### The density of states near the Fermi level, defect formation energy, outward shift of the neighbours and maximum shift of a host atom of sulfur vacancies, calculated

For 7 sulfur vacancies, the table shows density of states near the Fermi level, defect formation energy, outward shift of the neighbours and maximum shift of a host atom. These are results of PBEsol calculations run in the unnamed code.

```
crystal     crystal structure                                               defect  DOS within 0.4 eV of the Fermi level (states/eV per atom)  defect formation energy (eV)  mean outward shift of neighbours (Å)  max. shift of a host atom (Å)
GdS                 rock salt                          S vacancy, cell of 31 atoms                                                      0.971                          0.31                                 0.035                          0.035
CoS2                     Pa-3                          S vacancy, cell of 23 atoms                                                      0.661                          0.71                                 0.045                          0.163
Co3Sn2S2                 R-3m                          S vacancy, cell of 27 atoms                                                      0.597                          2.64                                -0.029                          0.135
NbS2                        –                   S vacancy, sheet, cell of 35 atoms                                                      0.563                          1.84                                 0.234                          0.552
NiS                       R3m                          S vacancy, cell of 29 atoms                                                      0.553                          1.00                                 0.081                          0.137
Ni3S4                   Fd-3m                          S vacancy, cell of 27 atoms                                                      0.536                          0.71                                 0.169                          0.445
TaCr3Ag2S8               R-3m  S vacancy (next to 1 Ag and 3 Cr), cell of 27 atoms                                                      0.187                          2.27                                -0.399                          1.671
```

Broadly, as the maximum shift of a host atom rises here, the density of states near the Fermi level falls. Not every pair follows the tendency. The S vacancy in CoS2 has a larger maximum shift of a host atom than the S vacancy in Co3Sn2S2 (0.163 Å and 0.135 Å), but its density of states near the Fermi level is higher (0.661 states/eV per atom and 0.597 states/eV per atom).

All defects are taken as neutral, with energies referred to the pure elements as the source and sink of atoms.